The table lists density of states near the Fermi level, mean nearest-neighbour distance and formation energy for 8 crystals that contain silicon. All values were calculated with r2SCAN in the unnamed code.

```json
[
  {"crystal": "Zr3Si", "structure": "Cu3Au type", "DOS within 0.2 eV of the Fermi level (states/eV per atom)": 0.84, "mean nearest-neighbour distance (Å)": 3.043, "formation energy (eV/atom)": -0.383},
  {"crystal": "HfSi2", "structure": "Immm", "DOS within 0.2 eV of the Fermi level (states/eV per atom)": 0.49, "mean nearest-neighbour distance (Å)": 2.681, "formation energy (eV/atom)": -0.288},
  {"crystal": "ZrTiTa2Si4", "structure": "Pmm2", "DOS within 0.2 eV of the Fermi level (states/eV per atom)": 0.45, "mean nearest-neighbour distance (Å)": 2.600, "formation energy (eV/atom)": -0.377},
  {"crystal": "TiSiGe", "structure": "Fdd2", "DOS within 0.2 eV of the Fermi level (states/eV per atom)": 0.34, "mean nearest-neighbour distance (Å)": 2.576, "formation energy (eV/atom)": -0.439},
  {"crystal": "NiPdSi2", "structure": "Pmm2", "DOS within 0.2 eV of the Fermi level (states/eV per atom)": 0.27, "mean nearest-neighbour distance (Å)": 2.355, "formation energy (eV/atom)": -0.385},
  {"crystal": "HfReSi", "structure": "P-62m", "DOS within 0.2 eV of the Fermi level (states/eV per atom)": 0.24, "mean nearest-neighbour distance (Å)": 2.574, "formation energy (eV/atom)": -0.839},
  {"crystal": "ZrNbSiN", "structure": "R3m", "DOS within 0.2 eV of the Fermi level (states/eV per atom)": 0.24, "mean nearest-neighbour distance (Å)": 2.335, "formation energy (eV/atom)": -0.895},
  {"crystal": "SiSnP2", "structure": "I-42d", "DOS within 0.2 eV of the Fermi level (states/eV per atom)": 0.12, "mean nearest-neighbour distance (Å)": 2.402, "formation energy (eV/atom)": 0.055}
]
```

The mean nearest-neighbour distance ranges from 2.335 Å for ZrNbSiN to 3.043 Å for Zr3Si. A larger mean nearest-neighbour distance goes with a higher density of states near the Fermi level in most cases here. Not every pair fits. For HfReSi the mean nearest-neighbour distance is 2.574 Å, for NiPdSi2 it is 2.355 Å, so HfReSi has the larger mean nearest-neighbour distance. Its density of states near the Fermi level, 0.24 states/eV per atom, is still lower than that of NiPdSi2, 0.27 states/eV per atom.